The table below lists the density of states near the Fermi level, Fermi velocity and mean nearest-neighbour distance of 9 crystals that contain titanium, calculated with PBE in VASP. The column with the mean atomic mass is derived from the formula, not from the calculated results.

| crystal | structure | DOS within 0.2 eV of the Fermi level (states/eV per atom) | mean Fermi velocity (×10⁵ m/s) | mean nearest-neighbour distance (Å) | mean atomic mass (u) |
|---|---|---|---|---|---|
| KTiSeO | Pmm2 | 0.457 | 1.70 | 2.275 | 45.5 |
| HfTiC | R3m | 0.617 | 3.12 | 2.175 | 79.5 |
| TiHgPt2 | Heusler | 0.709 | 4.51 | 2.807 | 159.7 |
| TiVMnCo | P4mm | 0.859 | 2.25 | 2.509 | 53.2 |
| TiAlIr | I4mm | 0.879 | 2.31 | 2.639 | 89.0 |
| TiAlCu2 | P4/mmm | 0.891 | 3.27 | 2.663 | 50.5 |
| TiSn | P-3m1 | 0.953 | 2.55 | 2.769 | 83.3 |
| TiS | rock salt | 1.043 | 5.26 | 2.484 | 40.0 |
| TiW | Imma | 1.181 | 3.39 | 2.702 | 115.9 |

Of all entries, TiHgPt2 has the largest mean nearest-neighbour distance, at 2.807 Å, while HfTiC has the smallest mean nearest-neighbour distance, at 2.175 Å. A higher mean atomic mass mostly goes together with a larger mean nearest-neighbour distance in this table. An exception is found for HfTiC and TiAlCu2: HfTiC has the higher mean atomic mass of the two (79.5 u against 50.5 u), yet its mean nearest-neighbour distance is smaller (2.175 Å against 2.663 Å).